Values of minimum direct gaps for a set of crystals that contain indium

The table below lists the minimum direct gaps of 8 crystals that contain indium, calculated with SCAN in GPAW. Keep in mind where the structures come from. They were relaxed earlier with PBE. The mean atomic mass comes straight from the formula. It is not an output of the calculations.

| crystal | mean atomic mass (u) | minimum direct gap (eV) |
|---|---|---|
| AlGaInP3 (P3m1) | 50.74 | 1.36 |
| AlInAsP (Pmm2) | 61.92 | 1.26 |
| AlGaInN3 (P3m1) | 42.26 | 1.10 |
| GaInN2 (R-3m) | 53.14 | 0.88 |
| GaInP2 (P3m1) | 61.62 | 0.81 |
| GaInN2 (P3m1) | 53.14 | 0.49 |
| AlGaInAs3 (P3m1) | 72.72 | 0.27 |
| Ga4InAs5 (Imm2) | 76.83 | 0.15 |

In this set, AlGaInP3 has the largest minimum direct gap: 1.36 eV. Ga4InAs5 lies at the other end, with 0.15 eV. A rough rule holds in this set. A larger minimum direct gap tends to come with a lower mean atomic mass. Treat it as a tendency only. Not every pair follows the trend. For AlInAsP the minimum direct gap is 1.26 eV and the mean atomic mass is 61.92 u. For GaInN2 (P3m1) they are 0.49 eV and 53.14 u. So AlInAsP has the larger minimum direct gap, but its mean atomic mass is higher. Look at the 3 crystals that contain phosphorus. On average their minimum direct gap is 1.14 eV. For all the others it is 0.58 eV.